**Results for crystals of space group P-3m1 that contain sulfur: band gap, density and mean nearest-neighbour distance**

We calculate the band gap, density and mean nearest-neighbour distance of 9 crystals of space group P-3m1 that contain sulfur with WC, using GPAW, and collect the values in the table below. The calculations do not produce the mean atomic mass. It comes directly from the chemical formula.

```
crystal  band gap (eV)  density (g/cm³)  mean nearest-neighbour distance (Å)  mean atomic mass (u)
Hg2SnS3          0.000              8.0                               2.7598                 102.7
Cd2SnS3          0.000              5.8                               2.7358                  73.3
SrAg2S2          0.695              5.7                               2.6771                  73.5
CsAu3S2          1.771              7.6                               2.5708                 131.3
Ba3SeS2          1.848              4.6                               3.1984                  92.5
Ca3SeS2          1.961              3.1                               2.8474                  43.9
Sr3SeS2          2.144              4.1                               3.0142                  67.7
Sr3SO2           2.166              4.6                               2.6681                  54.5
Ca2MgS3          2.367              2.7                               2.7229                  33.4
```

Replacing one element by the next heavier one in its group gives no steady trend in the band gap: Ca3SeS2 1.961 eV, Sr3SeS2 2.144 eV, Ba3SeS2 1.848 eV. In general, the density falls as the band gap rises, although not in every case. Sr3SO2 departs from this tendency: its band gap is larger than that of Ca3SeS2 (2.166 eV against 1.961 eV), yet its density is higher (4.6 g/cm³ against 3.1 g/cm³). Averaged over the 3 crystals that contain selenium, the band gap is 1.984 eV, compared with 1.166 eV for the rest.